This log entry collects the volume per atom, formation energy and density of 9 crystals of space group P2/m that contain oxygen, calculated at the r2SCAN level in the unnamed code. Unlike the other columns, the mean atomic mass was not obtained from the calculations. It follows from the formula.

| crystal | volume per atom (Å³) | mean atomic mass (u) | formation energy (eV/atom) | density (g/cm³) |
|---|---|---|---|---|
| ZrW3O8 | 11.5 | 64.23 | -2.2954 | 9.262 |
| Ca3CdCu2O6 | 12.5 | 37.98 | -1.9609 | 5.053 |
| SiSn3O8 | 11.0 | 42.68 | -2.0222 | 6.465 |
| SiGe3O8 | 8.9 | 31.16 | -2.0650 | 5.804 |
| ReMoO6 | 14.7 | 47.27 | -1.8567 | 5.355 |
| HfTiW2O8 | 11.5 | 60.17 | -2.6658 | 8.718 |
| NbW3O8 | 11.2 | 64.37 | -2.1772 | 9.550 |
| NaLaZrTiO6 | 12.6 | 39.70 | -3.3504 | 5.218 |
| LiLaZrTiO6 | 12.5 | 38.09 | -3.3122 | 5.076 |

No clear relation between mean atomic mass and formation energy shows up in this table. Ca3CdCu2O6 and LiLaZrTiO6 have nearly the same mean atomic mass (37.98 u and 38.09 u), but their formation energy differs clearly: -1.9609 eV/atom against -3.3122 eV/atom.